This section reports the Poisson's ratio, Debye temperature and mean nearest-neighbour distance of 7 crystals of three elements. The values were calculated with SIESTA, using PBE+D3.

\begin{tabular}{lrrr}
\hline
crystal & Poisson's ratio & elastic Debye temperature (K) & mean nearest-neighbour distance (Å) \\
\hline
NaLi3I4 (Pm-3m) & 0.23 & 209.1 & 3.046 \\
Rb4ClF3 (Pm-3m) & 0.29 & 191.6 & 3.022 \\
AlIn2Sb3 (I-4m2) & 0.28 & 218.8 & 2.780 \\
Al3GaSb4 (P-43m) & 0.26 & 281.7 & 2.685 \\
Zn3CdSe4 (P3m1) & 0.35 & 225.2 & 2.493 \\
Ga4As3P (P-43m) & 0.25 & 353.2 & 2.436 \\
LiBiO3 (R-3c) & 0.27 & 396.4 & 1.959 \\
\hline
\end{tabular}

Of the crystals listed, NaLi3I4 has the largest mean nearest-neighbour distance, 3.046 Å, and LiBiO3 has the smallest mean nearest-neighbour distance, 1.959 Å. When the crystals are compared in pairs, the one with the larger mean nearest-neighbour distance usually has the lower Debye temperature. This does not hold for NaLi3I4 compared with Rb4ClF3. With a larger mean nearest-neighbour distance, 3.046 Å versus 3.022 Å, NaLi3I4 nonetheless has a higher Debye temperature, 209.1 K versus 191.6 K.